Calculated distance to the site's neighbours and change in volume per atom for point defects in crystals that contain selenium

The following table gives the distance to the site's neighbours and change in volume per atom for 10 point defects in crystals that contain selenium. These values come from r2SCAN+rVV10 calculations carried out in the unnamed code.

```
crystal      crystal structure                                                             defect  mean distance to neighbours (Å)  change in volume (%)
V2Se                    P4/nmm                                          I-doped, cell of 24 atoms                            2.813                   3.8
AlGaCu2Se4                 I-4                                         Sb-doped, cell of 32 atoms                            2.536                   1.5
GaTlSeS                  P-6m2                                                           5.56% Pb                            2.968                   1.0
Ga2In2TeSe3                 Cm  Br-doped, +1% biaxial strain in the (100) plane, cell of 32 atoms                            2.791                   0.2
SnSb2Te2Se2                R3m                                                             25% Pb                            2.832                  -0.1
Mo3Se4                     R-3                                          W-doped, cell of 28 atoms                            2.642                  -0.2
Al4TeSeS2                 P3m1                                         Sn-doped, cell of 32 atoms                            2.748                  -0.3
MgMnCr4Se8               F-43m                                         Co-doped, cell of 28 atoms                            2.529                  -0.5
Zn3Al2Se6                   R3                                          S-doped, cell of 44 atoms                            2.363                  -0.7
InSe                  P6_3/mmc                                                             25% Re                            2.433                 -10.4
```

The distance to the site's neighbours spans from 2.363 Å for S-doped Zn3Al2Se6 to 2.968 Å for GaTlSeS with 5.56% Pb. Crystals with a larger change in volume per atom tend to have a larger distance to the site's neighbours as well. Compared with SnSb2Te2Se2 with 25% Pb, Sb-doped AlGaCu2Se4 has a larger change in volume per atom (1.5 % against -0.1 %) but a smaller distance to the site's neighbours (2.536 Å against 2.832 Å), contrary to the trend. Averaged over the 3 crystals that contain tellurium, the distance to the site's neighbours is 2.790 Å, against 2.612 Å for the other crystals.